For 8 films with (11-20) faces that contain arsenic, the ionisation energy, electron affinity and minimum direct gap were calculated with LDA, using CP2K. The values are given in the table below. The geometries were taken from an earlier relaxation with PBEsol.

| crystal | crystal structure | film | ionisation energy (eV) | electron affinity (eV) | minimum direct gap (eV) |
|---|---|---|---|---|---|
| Ga2In3As2P3(11-20) | R3m | 4.1 Å | 5.476 | 3.85 | 1.855 |
| PbSbAsO6(11-20) | P312 | 10.3 Å | 7.428 | 5.08 | 2.343 |
| AlGa2SbAs2(11-20) | P3m1 | 4.1 Å | 5.315 | 3.81 | 1.669 |
| ScAlIn2As4(11-20) | P3m1 | 6.3 Å | 5.080 | 4.19 | 0.918 |
| Ga4InAs5(11-20) | R3m | 6.1 Å | 5.061 | 4.83 | 0.537 |
| AlGa2As2P(11-20) | P3m1 | 7.9 Å | 5.290 | 4.25 | 1.411 |
| GaInSbAs(11-20) | P3m1 | 6.4 Å | 5.037 | 4.68 | 0.801 |
| GaBAs2(11-20) | R3m | 7.4 Å | 5.115 | 4.46 | 1.022 |

For most entries, a higher ionisation energy is accompanied by a larger minimum direct gap. An exception is found in Ga4InAs5(11-20) and GaInSbAs(11-20): Ga4InAs5(11-20) has the higher ionisation energy of the two (5.061 eV against 5.037 eV), yet its minimum direct gap is smaller than that of GaInSbAs(11-20) (0.537 eV against 0.801 eV).